We calculated the minimum direct gap and formation energy of 8 crystals that contain lithium with PBEsol+D3(BJ) in SIESTA. The table reports the results.

```
crystal	structure	minimum direct gap (eV)	formation energy (eV/atom)
Li3SbO4	P-43m	3.637	-1.3622
Li4SO	P-43m	2.977	-1.4145
NaLiBi2O6	R3	0.615	-1.2937
LiCuS	half-Heusler	1.218	-0.8290
Li2Se	antifluorite	3.617	-1.3258
Li2O	rutile	3.522	-1.9469
KLiBi2O6	R3	0.324	-1.2539
LiBiBr2Cl2	Cmmm	2.679	-1.3380
```

Where the minimum direct gap is larger, the formation energy is usually lower. Li3SbO4 and Li2O form an exception. The minimum direct gap of Li3SbO4 (3.637 eV) is larger than that of Li2O (3.522 eV). Even so, the formation energy of Li3SbO4 (−1.3622 eV/atom) is higher than that of Li2O (−1.9469 eV/atom). Of the crystals in the table, 3 contain bismuth. Their minimum direct gap averages 1.206 eV, against 2.994 eV for the others.